Results for films with (11-20) faces: ionisation energy and minimum direct gap

The following table holds the ionisation energy and minimum direct gap of 15 films with (11-20) faces. Each value was obtained from an HSEsol calculation in VASP. The structures used here come from an earlier relaxation with PBEsol.

| crystal | crystal structure | film | ionisation energy (eV) | minimum direct gap (eV) |
|---|---|---|---|---|
| Zn2SeS(11-20) | R3m | 5.8 Å | 6.510 | 3.27 |
| YSc2Cu3O6(11-20) | – | 10 Å, Y at the surface | 3.994 | 3.03 |
| CdHgSeS(11-20) | R3m | 4.2 Å | 6.204 | 2.39 |
| AlInSbAs(11-20) | R3m | 4.3 Å | 5.610 | 2.27 |
| Al2AsP(11-20) | R3m | 7.9 Å | 6.048 | 2.24 |
| Si5Sn(11-20) | P3m1 | 5.9 Å, H-capped | 5.283 | 2.07 |
| Cd2HgSeS2(11-20) | P3m1 | 8.4 Å | 6.340 | 2.06 |
| MgHgTeSe(11-20) | P3m1 | 8.9 Å | 6.284 | 2.03 |
| GaAlSb2(11-20) | R3m | 4.3 Å | 5.441 | 1.97 |
| Hg2TeSe(11-20) | R3m | 4.5 Å | 5.660 | 1.90 |
| Ge(11-20) | P6_3/mmc | 10.0 Å, H-capped | 4.914 | 1.89 |
| ScInSeS(11-20) | – | 7 Å, Se at the surface | 5.099 | 1.84 |
| WO3(11-20) | P6/mmm | 8.6 Å | 7.888 | 1.79 |
| GaIn2As3(11-20) | P3m1 | 6.3 Å | 5.394 | 1.29 |
| AlBSbAs(11-20) | R3m | 5.8 Å | 4.525 | 0.55 |

At 3.27 eV, the minimum direct gap of Zn2SeS(11-20) is the largest in the table. At the other end stands AlBSbAs(11-20), with 0.55 eV. The minimum direct gap and the ionisation energy show no clear relation in this table. Of the crystals in the table, 4 contain arsenic. Their minimum direct gap averages 1.59 eV, against 2.20 eV for the others.